# Computed values of defect formation energy, maximum shift of a host atom and outward shift of the neighbours for point defects in crystals that contain aluminium

Calculated values of defect formation energy, maximum shift of a host atom and outward shift of the neighbours are given below for 11 point defects in crystals that contain aluminium. All were obtained with PET-MAD-S 1.6 using UPET.

| crystal | crystal structure | defect | defect formation energy (eV) | max. shift of a host atom (Å) | mean outward shift of neighbours (Å) |
|---|---|---|---|---|---|
| AlPt | P2_13 | Al-on-Pt antisite, cell of 32 atoms | 4.12 | 0.18 | 0.131 |
| AlAs | rock salt | As-on-Al antisite, cell of 54 atoms | 1.59 | 0.04 | 0.038 |
| AlCu3Ag3Sn | Pm | Al-on-Cu antisite (site 3 of 3), cell of 32 atoms | 0.10 | 0.20 | 0.024 |
| AlInSbN | P3m1 | Sb-on-Al antisite, cell of 36 atoms | 2.32 | 0.26 | −0.037 |
| ScAlGa3InN6 | R3 | N vacancy (next to 3 Ga and 1 Sc), cell of 23 atoms | 3.03 | 0.07 | −0.041 |
| AlGa4Sb4P | Cm | Sb vacancy (site 3 of 4), cell of 29 atoms | 3.19 | 0.74 | −0.053 |
| NbAlRu2 | Heusler | Ru vacancy, cell of 31 atoms | 2.21 | 0.08 | −0.054 |
| Sc2Al3Pd3 | P-4m2 | Al-on-Sc antisite (next to 4 Al and 8 Pd), cell of 32 atoms | 0.38 | 0.10 | −0.063 |
| AlP | Imm2 | P-on-Al antisite, +0.8% biaxial strain in the (110) plane, cell of 32 atoms | 4.43 | 0.08 | −0.074 |
| AlGa3As3P | R3m | P vacancy, cell of 31 atoms | 3.69 | 0.49 | −0.108 |
| AlGaInSb2As | Pm | As-on-Sb antisite (site 2 of 4), cell of 24 atoms | −0.43 | 0.14 | −0.122 |

The values in the table give no indication of a clear link between the maximum shift of a host atom and the outward shift of the neighbours. The outward shift of the neighbours ranges from −0.122 Å for the As-on-Sb antisite in AlGaInSb2As to 0.131 Å for the Al-on-Pt antisite in AlPt. Defect energies are given for neutral defects, with atoms exchanged with the pure elements.